The table lists 16 crystals that contain carbon with their elastic constant C11, elastic constant C44, elastic constant C13 and maximum zone-centre phonon frequency without LO shift. All values were calculated with PET-OMat-S in UPET.

| crystal | structure | C11 (GPa) | C44 (GPa) | C13 (GPa) | max. phonon at Γ, no LO shift (cm⁻¹) |
|---|---|---|---|---|---|
| Cs4CuRhC4 | P-3m1 | 30.77 | 3.9 | 6.02 | 1748 |
| HfTiC | R3m | 297.90 | 39.5 | 60.60 | 607 |
| Hf5Ti3C4 | P3m1 | 288.27 | 45.7 | 65.50 | 613 |
| Si4GeC | P3m1 | 152.80 | 56.0 | 53.79 | 723 |
| Ti2Mo2C3 | R3m | 415.54 | 56.6 | 125.62 | 669 |
| Y6AlGaC2 | P4/mmm | 173.52 | 59.7 | 28.58 | 505 |
| HfTiC2 | P6_3mc | 224.51 | 96.9 | 100.50 | 695 |
| Cr4AlGeC2 | P-6m2 | 295.02 | 98.7 | 123.27 | 652 |
| Si4PbC5 | P3m1 | 358.47 | 102.6 | 58.01 | 900 |
| Hf4CN3 | I4/mmm | 529.99 | 131.2 | 115.07 | 597 |
| Ti3Ta3Al2C4 | P-3m1 | 341.83 | 134.1 | 102.48 | 644 |
| TaWCN | P-6 | 477.17 | 156.8 | 168.30 | 797 |
| Ti4CN3 | P4/mmm | 488.42 | 162.7 | 135.20 | 626 |
| Si4SnC5 | I-4 | 362.36 | 197.2 | 114.27 | 802 |
| HfTaNb2C4 | R3m | 492.64 | 200.4 | 181.83 | 668 |
| Hf3VWC5 | R3m | 492.48 | 202.7 | 157.97 | 681 |

Here elastic constant C13 and elastic constant C11 mostly rise together. A higher elastic constant C13 usually comes with a higher elastic constant C11. TaWCN is an exception. Its elastic constant C13 is higher than that of Hf4CN3 (168.30 GPa against 115.07 GPa). Yet its elastic constant C11 is lower: 477.17 GPa against 529.99 GPa. Another counter-example is HfTiC2 compared with Si4PbC5. The higher elastic constant C13 belongs to HfTiC2, with 100.50 GPa against 58.01 GPa. Even so, HfTiC2 has an elastic constant C11 of 224.51 GPa, which is lower than the 358.47 GPa of Si4PbC5.